Using VASP with HSE06, reflectance at 589 nm and median optical transition energy were computed for 11 crystals of four elements, and these values make up the table below. Unlike the other columns, the mean atomic mass comes from the chemical formula, not from the calculations.

| crystal | structure | reflectance at 589 nm (%) | median optical transition energy (eV) | mean atomic mass (u) |
|---|---|---|---|---|
| CuSiBiS | R3m | 34 | 4.1 | 83 |
| ScAg2BiS4 | P2/m | 31 | 4.6 | 75 |
| AlGaTeS2 | Pmm2 | 18 | 6.6 | 58 |
| AlGa2Ag3S6 | P31m | 23 | 6.3 | 57 |
| BaTi2PbO6 | P4mm | 16 | 8.0 | 54 |
| MgGe2SeS2 | I4/mmm | 51 | 3.0 | 52 |
| Mg2InAgS4 | I-42m | 14 | 7.6 | 50 |
| Sr2TaAlO6 | P4/mmm | 11 | 11.1 | 48 |
| CuBSeS | I2_12_12_1 | 22 | 6.8 | 46 |
| Mg3BeGe4P8 | C2 | 27 | 5.4 | 39 |
| Mg4ZnSnO6 | P-3m1 | 20 | 4.9 | 31 |

Median optical transition energy and reflectance at 589 nm tend to move in opposite directions here, a higher median optical transition energy mostly coming with a lower reflectance at 589 nm. Against the tendency, AlGa2Ag3S6 combines a higher median optical transition energy than Mg4ZnSnO6 (6.3 eV against 4.9 eV) with a reflectance at 589 nm that is higher (23 % against 20 %).